Values of band gaps in crystals that contain oxygen

The following table gives calculated band gaps for 11 crystals that contain oxygen. The calculations used LDA as implemented in GPAW 26.7.0. Before these calculations, the structures had been relaxed using PBE. The mean atomic mass is given by the composition alone and requires no calculation of the crystal.

```
crystal             mean atomic mass (u)  band gap (eV)
SnPb2O4 (P4_2/mbc)                    85          1.967
AlGaHg2O4 (P-3m1)                     70          0.000
PbTiO3 (Amm2)                         61          2.105
ZnGeSn2O4 (Cm)                        55          1.188
ZrHfNb2O8 (P-4m2)                     49          0.000
CaZr2SnO6 (P4/mmm)                    44          2.531
Ba2SrTi3O9 (P3m1)                     43          2.365
Sr2TiMoO6 (I4/m)                      42          0.000
Na4IrO4 (I4/m)                        39          0.193
MgV2O4 (spinel)                       27          0.000
MgSiO3 (R3c)                          20          5.040
```

No consistent trend connects the band gap with the mean atomic mass in this table.